We calculated formation energy and band gap for 6 crystals of space group Aem2 that contain selenium. The method was PBEsol, and the program was GPAW. The formula of each crystal fixes its mean atomic mass. The calculations play no part in it.

```
crystal     formation energy (eV/atom)  band gap (eV)  mean atomic mass (u)
ZnGa2Se4                       -0.6095          1.202                 74.39
MgZnSnSe4                      -0.6466          1.161                 74.90
In2CdSe4                       -0.5300          0.650                 93.99
CdAg2SiSe4                     -0.3118          0.311                 84.01
CdAg2GeSe4                     -0.2563          0.000                 89.58
CdAg2SnSe4                     -0.2281          0.000                 95.34
```

CdAg2SnSe4 has the highest formation energy in the table, at -0.2281 eV/atom. MgZnSnSe4 has the lowest, at -0.6466 eV/atom. The band gap and the formation energy tend to move in opposite directions. ZnGa2Se4 and MgZnSnSe4 go against the tendency. The band gap is larger for ZnGa2Se4, at 1.202 eV against 1.161 eV. Its formation energy is still higher, at -0.6095 eV/atom against -0.6466 eV/atom. The mean formation energy is -0.2654 eV/atom among the 3 crystals that contain silver. It is -0.5954 eV/atom among the others. The formation energy increases steadily along CdAg2SiSe4 -0.3118 eV/atom, CdAg2GeSe4 -0.2563 eV/atom, CdAg2SnSe4 -0.2281 eV/atom. Only one element changes, going down its group.